# Calculated band gap and net spin moment per atom of crystals that contain oxygen

For 9 crystals that contain oxygen, the table reports band gap and net spin moment per atom as obtained from calculations with PBE+U. These calculations were carried out in GPAW. The crystal structures were relaxed beforehand with PBE. The mean atomic mass requires no calculation beyond the formula of each crystal.

```json
[
  {"crystal": "Mn3SnO", "structure": "P-4m2", "band gap (eV)": 0.000, "mean atomic mass (u)": 60, "net moment per atom (μB)": 0.0},
  {"crystal": "LiCoO2", "structure": "P4/mmm", "band gap (eV)": 0.000, "mean atomic mass (u)": 24, "net moment per atom (μB)": 0.9},
  {"crystal": "CdCuW2O8", "structure": "P2", "band gap (eV)": 1.339, "mean atomic mass (u)": 56, "net moment per atom (μB)": 0.1},
  {"crystal": "La2AlFeO6", "structure": "P4/mmm", "band gap (eV)": 1.291, "mean atomic mass (u)": 46, "net moment per atom (μB)": 0.5},
  {"crystal": "MnAs2O6", "structure": "P-31m", "band gap (eV)": 1.605, "mean atomic mass (u)": 33, "net moment per atom (μB)": 0.6},
  {"crystal": "La2AlNiO6", "structure": "P4/mmm", "band gap (eV)": 0.000, "mean atomic mass (u)": 46, "net moment per atom (μB)": 0.1},
  {"crystal": "MnSnO3", "structure": "R3c", "band gap (eV)": 0.000, "mean atomic mass (u)": 44, "net moment per atom (μB)": 1.0},
  {"crystal": "LiMnAsO4", "structure": "I-4", "band gap (eV)": 2.438, "mean atomic mass (u)": 29, "net moment per atom (μB)": 0.7},
  {"crystal": "CrFe3O6", "structure": "R3", "band gap (eV)": 2.044, "mean atomic mass (u)": 32, "net moment per atom (μB)": 0.8}
]
```

In most cases, a higher mean atomic mass goes with a smaller net spin moment per atom. A counterexample is found in MnSnO3 and LiMnAsO4. With 44 u against 29 u, MnSnO3 has the higher mean atomic mass. With 1.0 μB against 0.7 μB, its net spin moment per atom is still larger than that of LiMnAsO4.